# Computed lattice parameter a, lattice parameter b and formation energy for crystals of space group P1 that contain sulfur

This table gives calculated lattice parameter a, lattice parameter b and formation energy for 6 crystals of space group P1 that contain sulfur. The calculations used SevenNet-l3i5+D3(BJ) and were run in SevenNet.

```
crystal        a (Å)   b (Å)  formation energy (eV/atom)
Mo3Se2S4       5.541  5.5397                     -0.8956
GeSnSe2S2      6.225  6.2893                     -0.3253
Ge3SnSe4S4     6.243  6.2707                     -0.3171
ZnCu2SnSeS3    6.682  6.6883                     -0.4817
Si2Sb2Te3S3    6.692  6.6880                     -0.2893
Bi4Sb4Te10SeS  8.509  8.5456                     -0.2136
```

Of all entries, Bi4Sb4Te10SeS has the highest formation energy (-0.2136 eV/atom) and Mo3Se2S4 the lowest formation energy (-0.8956 eV/atom). Crystals with a higher formation energy tend to have a larger lattice parameter a as well. The tendency does not hold for GeSnSe2S2 and ZnCu2SnSeS3. With -0.3253 eV/atom, GeSnSe2S2 has a higher formation energy than ZnCu2SnSeS3 (-0.4817 eV/atom), while its lattice parameter a, 6.225 Å, is smaller than that of ZnCu2SnSeS3 (6.682 Å).

Some of these crystals exist only on paper. Whether the others can all be made is not something these calculations show.